We calculated the band gaps of 9 crystals that contain scandium with LDA in Quantum ESPRESSO. The table reports the results. A separate relaxation with r2SCAN supplied the crystal structures. No calculation enters the mean atomic mass. It is derived from the formula of each crystal.

\begin{tabular}{lrrr}
\hline
crystal & structure & mean atomic mass (u) & band gap (eV) \\
\hline
ScAl2B5P8 & Cm & 25.05 & 0.3 \\
Y2Sc2GaN5 & C2/m & 40.75 & 0.4 \\
YScAlN3 & Imm2 & 33.81 & 0.5 \\
Sc6AlInN8 & C2/m & 32.72 & 0.5 \\
YScGaN3 & P3m1 & 40.93 & 0.7 \\
Sc3AlInN5 & R3m & 34.67 & 0.8 \\
Sc6Al3GaIn2N12 & P-1 & 34.09 & 1.3 \\
ScAlO3 & cubic perovskite & 23.99 & 1.4 \\
ScTaSiGeO8 & I-4m2 & 37.88 & 3.7 \\
\hline
\end{tabular}

Of all crystals in the table, ScTaSiGeO8 has the largest band gap, at 3.7 eV. The smallest band gap belongs to ScAl2B5P8, at 0.3 eV. Sorting the crystals by band gap leaves their mean atomic masses without a recognizable pattern. Whether each of these crystals can actually be made is not settled by such calculations. Some are known only on paper.